Computed Debye temperatures of some crystals of space group P4/mmm that contain platinum

Calculations with EAM in LAMMPS give the Debye temperatures of the 12 crystals of space group P4/mmm that contain platinum collected in the table. The mean atomic mass is not a result of the calculations. It follows directly from the chemical formula.

| crystal | elastic Debye temperature (K) | mean atomic mass (u) |
|---|---|---|
| TiAgPt2 | 236 | 136.5 |
| CuPt | 253 | 129.3 |
| CoPt | 289 | 127.0 |
| Fe4CoPt5 | 274 | 125.8 |
| Fe2Pd9Pt | 305 | 105.4 |
| Co5Ni2Pt3 | 307 | 99.7 |
| NiCu2Pt | 308 | 95.2 |
| Fe5Pd4Pt | 316 | 90.0 |
| Co6NiPt | 345 | 75.9 |
| CoNi6Pt | 385 | 75.8 |
| FeCo6Pt | 319 | 75.6 |
| Fe4Ni3Pt | 314 | 74.3 |

On the whole, the Debye temperature is lower where the mean atomic mass is higher, though the tendency is not without exceptions. An exception is Co6NiPt: its mean atomic mass is higher than that of Fe4Ni3Pt (75.9 u against 74.3 u), yet its Debye temperature is higher (345 K against 314 K). Dividing the table into the 5 crystals that contain nickel and those that do not gives mean Debye temperature values of 332 K and 285 K respectively.